# Table of crystals that contain tellurium with Fermi velocity and formation energy

Each row of the table is one of 11 crystals that contain tellurium. The columns give the Fermi velocity and formation energy. These are results of LDA calculations in VASP.

| crystal | structure | mean Fermi velocity (×10⁵ m/s) | formation energy (eV/atom) |
|---|---|---|---|
| BePbTeS | R3m | 11.043 | -0.508 |
| PdPtTe2 | R3m | 7.949 | -0.323 |
| CdSnTe2 | R-3m | 6.991 | -0.266 |
| PdTeSe | P3m1 | 6.449 | -0.371 |
| PtTeSe | P3m1 | 5.466 | -0.415 |
| ZnNiTe2 | R3m | 5.190 | -0.149 |
| AuSbTe2 | P3m1 | 4.569 | 0.180 |
| HgTe | P6_3/mmc | 3.707 | 0.014 |
| Ru2AsTe | Pmm2 | 3.680 | 0.088 |
| Cr3Te | Fm-3m | 2.521 | 0.433 |
| MnZnTe2 | P-4m2 | 2.364 | 0.023 |

No crystal in the table has a Fermi velocity above that of BePbTeS, which is 11.043 ×10⁵ m/s. No crystal has one below that of MnZnTe2, which is 2.364 ×10⁵ m/s. Compare the Fermi velocity with the formation energy. Where the Fermi velocity is higher, the formation energy tends to be lower. Compare PdPtTe2 with PtTeSe. PdPtTe2 has a Fermi velocity of 7.949 ×10⁵ m/s, PtTeSe one of 5.466 ×10⁵ m/s. Still, PdPtTe2 has a higher formation energy, with -0.323 eV/atom against -0.415 eV/atom.